For 9 point defects in crystals that contain phosphorus we compute the maximum gap near the Fermi level, distance to the site's neighbours and change in volume per atom with PBE, using CP2K, and collect the results in the table below.

\begin{tabular}{lrrrrr}
\hline
crystal & crystal structure & defect & max. gap near the Fermi level (eV) & mean distance to neighbours (Å) & change in volume (\%) \\
\hline
AlP & wurtzite & 25\% Sn & 0.796 & 2.6706 & 9.309 \\
AlGa3As2P2 & Pmm2 & 16.7\% Cd & 0.715 & 2.5986 & 2.550 \\
Al2AsP & R3m & 14.3\% Sn & 0.999 & 2.6160 & 2.119 \\
AlGa4As2P3 & Imm2 & 12.5\% Ge & 0.467 & 2.4781 & 1.483 \\
Ga3InP4 & R3m & 6.25\% S & 0.481 & 2.5072 & 1.105 \\
Sr2PH & P3m1 & Ba-doped, cell of 36 atoms & 1.737 & 3.1256 & 0.703 \\
Al2InP3 & Cmc2\_1 & Sn-doped, cell of 36 atoms & 1.072 & 2.6449 & 0.398 \\
TiCdAsP & R3m & 25\% O & 0.955 & 2.6127 & -0.965 \\
Al2SbP & R3m & Si-doped, cell of 28 atoms & 0.373 & 2.4256 & -2.240 \\
\hline
\end{tabular}

As a rule, though not without exception, the crystals with the larger maximum gap near the Fermi level also show the larger distance to the site's neighbours. Compare Al2AsP with 14.3% Sn with AlP with 25% Sn. The maximum gap near the Fermi level of Al2AsP with 14.3% Sn is larger (0.999 eV against 0.796 eV), while its distance to the site's neighbours is smaller (2.6160 Å against 2.6706 Å).

The mean maximum gap near the Fermi level is 0.554 eV among the 3 crystals that contain gallium and 0.989 eV among the others. Ba-doped Sr2PH shows the largest maximum gap near the Fermi level in the table (1.737 eV), while Si-doped Al2SbP shows the smallest (0.373 eV).